The electron affinity and minimum direct gap of 19 films with (11-20) faces that contain arsenic were calculated with GPAW 26.7.0 at the PBE level and are collected in the table.

```
crystal,crystal structure,film,electron affinity (eV),minimum direct gap (eV)
In6BiSb3As2(11-20),–,"7 Å, As at the surface",4.344,0.474
Al2BiAs(11-20),P3m1,6.4 Å,4.396,0.602
AlGaAsN(11-20),R3m,5.4 Å,4.640,0.625
Ga2SbAs(11-20),P3m1,10.6 Å,4.072,0.740
B2SbAs(11-20),R3m,7.2 Å,4.393,0.864
CaCd2As2(11-20),P-3m1,4.5 Å,3.659,1.056
Al5Ga5As6P4(11-20),–,"10 Å, P at the surface",4.316,1.058
AlGaSbAs(11-20),R3m,8.4 Å,4.021,1.104
GaInAs2(11-20),P3m1,8.4 Å,3.992,1.133
AlGa2As3(11-20),P3m1,10.2 Å,4.231,1.148
AlInAsP(11-20),R3m,12.4 Å,4.026,1.200
Al2InSb2As(11-20),P3m1,8.7 Å,3.976,1.210
AgBiAsI(11-20),P3m1,4.3 Å,3.733,1.292
AlInSbAs(11-20),R3m,3.9 Å,3.872,1.312
ZnSnAsP(11-20),R3m,4.1 Å,4.176,1.347
GaAs(11-20),wurtzite,8.1 Å,3.807,1.407
GaInAsP(11-20),P3m1,8.3 Å,3.742,1.452
AlAs(11-20),wurtzite,16.2 Å,3.787,1.700
RbAsF6(11-20),R-3,3.9 Å,3.762,5.388
```

In most cases a crystal with a larger minimum direct gap has a smaller electron affinity. The tendency does not hold for ZnSnAsP(11-20) against CaCd2As2(11-20): the minimum direct gap is larger for ZnSnAsP(11-20) (1.347 eV against 1.056 eV), whereas its electron affinity is larger (4.176 eV against 3.659 eV). The largest minimum direct gap belongs to RbAsF6(11-20) (5.388 eV), the smallest minimum direct gap to In6BiSb3As2(11-20) (0.474 eV).